**Data: formation energy, mean nearest-neighbour distance and density of crystals that contain tungsten**

The table lists formation energy, mean nearest-neighbour distance and density for 9 crystals that contain tungsten, calculated with PBEsol in VASP. Mean atomic mass: from the formula, not from the calculations.

| crystal | structure | mean atomic mass (u) | formation energy (eV/atom) | mean nearest-neighbour distance (Å) | density (g/cm³) |
|---|---|---|---|---|---|
| TaIr2W | P4/mmm | 187.31 | −0.44 | 2.75 | 20.497 |
| TaW2Si3 | Cm | 105.48 | −0.32 | 2.53 | 11.932 |
| CoPd2W2Si4 | P3m1 | 83.53 | 0.06 | 2.39 | 9.299 |
| WP | zinc blende | 107.41 | 0.63 | 2.33 | 9.194 |
| Hf3WMo2C3N3 | P31m | 82.44 | −0.74 | 2.20 | 12.496 |
| TiNb2WO8 | Pm | 45.46 | −2.59 | 1.98 | 6.745 |
| IrWO4 | P-42_1m | 73.34 | −1.41 | 1.95 | 11.029 |
| WTeO6 | Pmm2 | 50.93 | −1.49 | 1.89 | 6.180 |
| ReWO6 | Cmmm | 58.26 | −1.90 | 1.89 | 6.502 |

Formation energy ranges from −2.59 eV/atom for TiNb2WO8 to 0.63 eV/atom for WP. The table shows a tendency toward a higher formation energy in crystals with a higher mean atomic mass.

One exception: TaIr2W, with mean atomic mass 187.31 u, has a formation energy of −0.44 eV/atom, while CoPd2W2Si4, with mean atomic mass 83.53 u, has 0.06 eV/atom. So TaIr2W has the higher mean atomic mass but its formation energy is lower. Crystals that contain oxygen (4 of them) average −1.85 eV/atom in formation energy. The remaining crystals average −0.16 eV/atom.